Calculated Young's modulus and elastic constant C13 of crystals of space group P-4m2

For 6 crystals of space group P-4m2, the Young's modulus and elastic constant C13 were calculated with MACE-MPA-0 using MACE, and the results are collected in the following table.

<table>
<tr><th>crystal</th><th>Young's modulus (GPa)</th><th>C13 (GPa)</th></tr>
<tr><td>TlCuSe2</td><td>30.4</td><td>37.0</td></tr>
<tr><td>TlCuS2</td><td>47.0</td><td>42.4</td></tr>
<tr><td>TlCuO2</td><td>51.8</td><td>81.4</td></tr>
<tr><td>V3Ga2Fe3C2</td><td>236.2</td><td>113.3</td></tr>
<tr><td>FeCo2Ni4Pd</td><td>246.0</td><td>155.6</td></tr>
<tr><td>Mn2Ni3Rh3</td><td>253.7</td><td>145.5</td></tr>
</table>

The Young's modulus ranges from 30.4 GPa for TlCuSe2 to 253.7 GPa for Mn2Ni3Rh3. In general, the elastic constant C13 is higher where the Young's modulus is higher, with some exceptions. The comparison of Mn2Ni3Rh3 with FeCo2Ni4Pd runs against this pattern. Although Mn2Ni3Rh3 has a higher Young's modulus (253.7 GPa versus 246.0 GPa), its elastic constant C13 of 145.5 GPa is lower than that of FeCo2Ni4Pd (155.6 GPa). In the series TlCuO2 51.8 GPa, TlCuS2 47.0 GPa, TlCuSe2 30.4 GPa, only one element changes, moving down a group of the periodic table, and the Young's modulus falls at each step. If the table is divided into the 3 crystals that contain thallium and the others, the mean Young's modulus of the two groups is 43.1 GPa and 245.3 GPa respectively.